Formation energies of crystals of four elements

Here we have 11 crystals of four elements, and the table gives their formation energies as we calculate them with PBEsol in VASP. We don't compute the mean atomic mass. It follows directly from the chemical formula.

```json
[
  {"crystal": "Zr2TaCo2Si3 (Cmc2_1)", "mean atomic mass (u)": 70.69, "formation energy (eV/atom)": -0.87},
  {"crystal": "Ca2MgC3N6 (C2/m)", "mean atomic mass (u)": 18.71, "formation energy (eV/atom)": -0.86},
  {"crystal": "ZrHf2TiN4 (R3m)", "mean atomic mass (u)": 69.01, "formation energy (eV/atom)": -1.95},
  {"crystal": "TaW2CN2 (P3m1)", "mean atomic mass (u)": 98.11, "formation energy (eV/atom)": -0.58},
  {"crystal": "Zr4W3MoSi8 (Pm)", "mean atomic mass (u)": 77.32, "formation energy (eV/atom)": -0.49},
  {"crystal": "Na2PClO8 (P3)", "mean atomic mass (u)": 20.03, "formation energy (eV/atom)": -1.05},
  {"crystal": "Al2GaIn4As7 (C2)", "mean atomic mass (u)": 79.10, "formation energy (eV/atom)": -0.27},
  {"crystal": "Zr10AlGaSi6 (P-31m)", "mean atomic mass (u)": 65.41, "formation energy (eV/atom)": -0.80},
  {"crystal": "AlInB2Sb4 (Cm)", "mean atomic mass (u)": 81.31, "formation energy (eV/atom)": 0.39},
  {"crystal": "AlGa4In3Sb8 (Pm)", "mean atomic mass (u)": 101.53, "formation energy (eV/atom)": -0.07},
  {"crystal": "MgZnAgPb (F-43m)", "mean atomic mass (u)": 101.19, "formation energy (eV/atom)": 0.09}
]
```

When the formation energy goes up, the mean atomic mass mostly goes up with it. Take Ca2MgC3N6 and ZrHf2TiN4. The formation energy of Ca2MgC3N6 is higher, -0.86 eV/atom against -1.95 eV/atom, but its mean atomic mass, 18.71 u, is lower than that of ZrHf2TiN4, 69.01 u. With -0.87 eV/atom for Zr2TaCo2Si3 and -0.86 eV/atom for Ca2MgC3N6, the formation energy barely differs, yet we get 70.69 u and 18.71 u for the mean atomic mass.